**Calculated effective hole masses of crystals of two elements**

For 13 crystals of two elements, I calculated the effective hole masses with r2SCAN in VASP. The results are in the table below. The structures were not relaxed in these calculations but had been relaxed with PBE+D3(BJ) before. The column for mean atomic mass requires no calculation, since it follows from the formula.

```
crystal            hole mass (mₑ)  mean atomic mass (u)
InTe (P-6m2)                  0.2                   121
PbO (P4/nmm)                  2.7                   112
PbO (Pbcm)                    2.1                   112
HgO (Pnma)                    1.3                   108
SnSe2 (CdI2 type)             0.5                    92
MoSe2 (P6_3/mmc)              0.9                    85
MoSe2 (R3m)                   0.8                    85
WS2 (P6_3/mmc)                0.6                    83
HfS2 (CdI2 type)              0.7                    81
As2Se3 (P2_1/c)               0.5                    77
BaO (P4/nmm)                  1.6                    77
GaSe (P6_3/mmc)               0.3                    74
SrO (P4/nmm)                  1.5                    52
```

Across these crystals, the effective hole mass and the mean atomic mass vary without any clear relation to each other. The effective hole mass is largest for PbO (P4/nmm) and smallest for InTe, at 2.7 mₑ and 0.2 mₑ.